Below are 7 crystals that contain sulfur with their density and longitudinal speed of sound. The values were calculated with SevenNet-l3i5, using SevenNet.

| crystal | structure | density (g/cm³) | longitudinal speed of sound (km/s) |
|---|---|---|---|
| Cd2SeS | P3m1 | 5.0 | 3.738 |
| MgPbSeS | P4/mmm | 5.8 | 4.110 |
| Zn3Cd2Se2S3 | R3m | 4.7 | 4.164 |
| Mn2SeSO8 | Amm2 | 3.6 | 4.992 |
| SnS2O6 | Pa-3 | 3.3 | 4.712 |
| Hg4TeSeS2 | Cm | 7.4 | 2.672 |
| ZnPb5Se2S4 | C2/m | 7.1 | 2.378 |

On the whole, the density is lower where the longitudinal speed of sound is higher. MgPbSeS and Cd2SeS go against this. The longitudinal speed of sound of MgPbSeS is higher (4.110 km/s against 3.738 km/s), but its density is higher (5.8 g/cm³ against 5.0 g/cm³). Mn2SeSO8 has the highest longitudinal speed of sound in the table (4.992 km/s). The lowest longitudinal speed of sound belongs to ZnPb5Se2S4 (2.378 km/s).